## Computed change in volume per atom, distance to the site's neighbours and maximum atomic spin moment for point defects in crystals that contain iron

For 14 point defects in crystals that contain iron, the change in volume per atom, distance to the site's neighbours and maximum atomic spin moment were calculated with PBEsol using GPAW and are given below.

```
crystal    crystal structure                                             defect  change in volume (%)  mean distance to neighbours (Å)  max. spin moment of an atom (μB)
Fe2Co3Pt3              P-4m2                                             25% Cu                  0.09                           2.5833                             2.892
Ba2NbFeO6             P4/mmm                                            16.7% N                 -2.24                           2.0132                             2.850
FeNi6Pt               P4/mmm                                           16.7% Au                  8.11                           2.6564                             2.816
Fe5Co4Pt              P4/mmm                                             25% Ni                 -0.02                           2.5946                             2.792
FePd                    R-3m                                           12.5% Ni                 -2.24                           2.6196                             2.787
Fe6PdPt               P4/mmm                                           16.7% Ru                  0.07                           2.6088                             2.633
Fe                      R-3m  3.12% Co, +4.5% biaxial strain in the (111) plane                  0.18                           2.4662                             2.360
ScFe2            cubic Laves                         Mg-doped, cell of 24 atoms                 -0.52                           2.8622                             1.593
FeGe                  P6/mmm                                           5.56% Si                 -0.47                           2.4075                             1.393
TiFe               CsCl type                                             25% Co                  0.54                           2.5337                             0.610
FeB4                    Pnnm                                            12.5% P                 15.30                           1.8984                             0.561
Al2Fe                 I4/mmm                                             20% Ag                  5.54                           2.6404                             0.346
FeSi                   P2_13                                            6.25% P                 -0.20                           2.5367                             0.091
LaFe4Sb12               Im-3                                             25% Co                 -0.39                           2.5246                             0.000
```

The distance to the site's neighbours spans from 1.8984 Å for FeB4 with 12.5% P to 2.8622 Å for Mg-doped ScFe2. Knowing the distance to the site's neighbours of a crystal in this table says little about its maximum atomic spin moment. A nearly equal distance to the site's neighbours does not imply a similar maximum atomic spin moment: Fe6PdPt with 16.7% Ru and Al2Fe with 20% Ag show 2.6088 Å and 2.6404 Å, but 2.633 μB and 0.346 μB.